Here we compare 11 phosphorus interstitials. We calculate their maximum atomic spin moment and defect formation energy with r2SCAN, using VASP.

```
crystal    crystal structure                            defect  max. spin moment of an atom (μB)  defect formation energy (eV)
MnPt5P                P4/mmm  P interstitial, cell of 29 atoms                              4.16                          2.19
AlIn6As6P                 Cm  P interstitial, cell of 29 atoms                              0.30                          2.22
Ga4P3N                 P-4m2  P interstitial, cell of 33 atoms                              0.27                          1.33
AlIn3P4                P-43m  P interstitial, cell of 33 atoms                              0.25                          3.03
Ga4Sb2AsP                 Pm  P interstitial, cell of 33 atoms                              0.23                          2.14
AlInAsP                 P3m1  P interstitial, cell of 37 atoms                              0.22                          2.80
AlGaAsP                  R3m  P interstitial, cell of 29 atoms                              0.21                          3.20
GaP                     R-3m  P interstitial, cell of 29 atoms                              0.20                          3.95
Al3As2P                I-4m2  P interstitial, cell of 31 atoms                              0.20                          3.56
In6AsP5                 C222  P interstitial, cell of 25 atoms                              0.17                          2.92
Al4As3P                 Amm2  P interstitial, cell of 65 atoms                              0.15                          3.04
```

The P interstitial in GaP has the highest defect formation energy in the table, 3.95 eV, and the P interstitial in Ga4P3N has the lowest defect formation energy, 1.33 eV. The defect formation energy and the maximum atomic spin moment mostly move in opposite directions in this table. Compare the P interstitial in AlGaAsP and the P interstitial in In6AsP5. The defect formation energy of the P interstitial in AlGaAsP is higher, 3.20 eV against 2.92 eV, but its maximum atomic spin moment is larger: 0.21 μB against 0.17 μB. Compare the P interstitial in MnPt5P and the P interstitial in AlIn6As6P. Their defect formation energy nearly matches (2.19 eV, 2.22 eV), while the maximum atomic spin moment clearly differs (4.16 μB, 0.30 μB). We treat the defects as neutral and take the pure elements as the source and sink of exchanged atoms.